## Band gap, layer spacing and mean nearest-neighbour distance of sheets that contain indium, calculated values

The following table gives band gap, layer spacing and mean nearest-neighbour distance for 6 sheets that contain indium. The values were obtained from rev-vdW-DF2 calculations performed with Quantum ESPRESSO 7.5.

| crystal | form | band gap (eV) | layer spacing (Å) | mean nearest-neighbour distance (Å) |
|---|---|---|---|---|
| InSe | 2 layers | 1.4 | 4.7513 | 2.686 |
| InBr3 | 2 layers | 2.6 | 6.3794 | 2.712 |
| InSiTe3 | 3 layers | 0.4 | 7.1191 | 2.592 |
| Ga5InTe6 | 2 layers | 1.1 | 7.5652 | 2.600 |
| In2SeS | parallel, S over a hollow | 1.0 | 8.2698 | 2.605 |
| InGeBiTe4 | 2 layers | 0.0 | 13.8447 | 2.966 |

Of all entries, the band gap is largest for InBr3, at 2.6 eV, and smallest for InGeBiTe4, at 0.0 eV. The table shows band gap and layer spacing moving in opposite directions: where the band gap is larger, the layer spacing is mostly smaller. The tendency does not hold for InBr3 and InSe. Although InBr3 has a larger band gap (2.6 eV, against 1.4 eV for InSe), its layer spacing of 6.3794 Å is larger than the 4.7513 Å of InSe. Separating the table into the 3 crystals that contain tellurium and the rest gives mean values of band gap of 0.5 eV and 1.7 eV, respectively.